Listed here are 12 crystals that contain oxygen together with their band gaps. The values were computed with HSE06 in the unnamed plane-wave code. The structures used were those relaxed previously with r2SCAN, a separate method. The column for mean atomic mass is obtained from the formula of each crystal and not from the calculations.

<table>
<tr><th>crystal</th><th>structure</th><th>band gap (eV)</th><th>mean atomic mass (u)</th></tr>
<tr><td>La2Si2O7</td><td>P2_1/m</td><td>6.7</td><td>41</td></tr>
<tr><td>LuTaO4</td><td>C2/c</td><td>5.8</td><td>70</td></tr>
<tr><td>HfO2</td><td>P4_2/mnm</td><td>5.6</td><td>70</td></tr>
<tr><td>Ba2TiSnO6</td><td>P4mm</td><td>4.1</td><td>54</td></tr>
<tr><td>HfGe3O8</td><td>Immm</td><td>3.6</td><td>44</td></tr>
<tr><td>LiNbO2</td><td>P6_3/mmc</td><td>2.4</td><td>33</td></tr>
<tr><td>Ba2ZrPbO6</td><td>P4/mmm</td><td>1.6</td><td>67</td></tr>
<tr><td>SrTiBi2O6</td><td>P4/mmm</td><td>0.0</td><td>65</td></tr>
<tr><td>Y6O</td><td>P-31m</td><td>0.0</td><td>78</td></tr>
<tr><td>Na5In3O4</td><td>P2</td><td>0.0</td><td>44</td></tr>
<tr><td>CaCu2O3</td><td>Pmmn</td><td>0.0</td><td>36</td></tr>
<tr><td>BaSrTiNbO6</td><td>F-43m</td><td>0.0</td><td>46</td></tr>
</table>

No clear connection between the band gap and the mean atomic mass is apparent in these data.